The densities of states near the Fermi level of 18 crystals of three elements were determined by PBE calculations in VASP and are presented below. Prior to these calculations, all structures had been relaxed using r2SCAN. The mean atomic mass is fixed by the chemical formula and therefore does not depend on the calculations.

\begin{tabular}{lrrr}
\hline
crystal & structure & mean atomic mass (u) & DOS within 0.2 eV of the Fermi level (states/eV per atom) \\
\hline
HfTi3Si4 & Pmmm & 54 & 0.534 \\
Zr2HfN3 & Immm & 67 & 0.325 \\
In2AsN & R3m & 80 & 0.184 \\
IrWO5 & Amm2 & 65 & 0.243 \\
Cd3GeS4 & R3m & 67 & 0.102 \\
GaCuRe2 & P4/mmm & 126 & 0.716 \\
Ti3NbSi4 & Pmmm & 44 & 0.619 \\
Sc2Si2B & I4/mmm & 31 & 0.519 \\
Sr2InPd2 & C2/c & 101 & 0.431 \\
LiNb2O5 & Cmmm & 34 & 0.206 \\
Hg2TeSe & R-3m & 152 & 0.602 \\
Hf2Nb3N5 & R-3m & 71 & 0.402 \\
Cd2TeSe & R-3m & 108 & 0.324 \\
In2PN & R3m & 69 & 0.120 \\
Ti5CN4 & I4/m & 31 & 0.392 \\
RuMoN2 & P3m1 & 56 & 0.604 \\
K2AgF4 & I4/mmm & 37 & 0.375 \\
ZrWSi & P-62m & 101 & 0.993 \\
\hline
\end{tabular}

The present results reveal no clear association between density of states near the Fermi level and mean atomic mass. The mean density of states near the Fermi level is 0.666 states/eV per atom for the 4 crystals that contain silicon and 0.359 states/eV per atom for all others.